# Crystals that contain selenium, calculated effective hole mass and formation energy

Effective hole mass and formation energy were calculated for 9 crystals that contain selenium with PBEsol in VASP 6.6.1 and are collected below.

| crystal | structure | hole mass (mₑ) | formation energy (eV/atom) |
|---|---|---|---|
| PbPSe3 | P2_1/c | 0.82 | -0.314 |
| ZnIn2TeSe3 | Cm | 0.18 | -0.491 |
| Ga2BiSe4 | P4/nnc | 0.66 | -0.518 |
| CdPb3Se2S2 | R3m | 0.25 | -0.523 |
| Zn4CdSe2S3 | R3m | 0.33 | -0.695 |
| Mg3Hg3Se5S | P31m | 0.16 | -0.701 |
| LiGaSe2 | P-3m1 | 0.40 | -0.769 |
| Mg3ZnSe4 | P3m1 | 0.42 | -1.067 |
| Mg4TeSe2S | Pm | 0.51 | -1.153 |

Checked effective hole mass against formation energy: no clear connection in these data.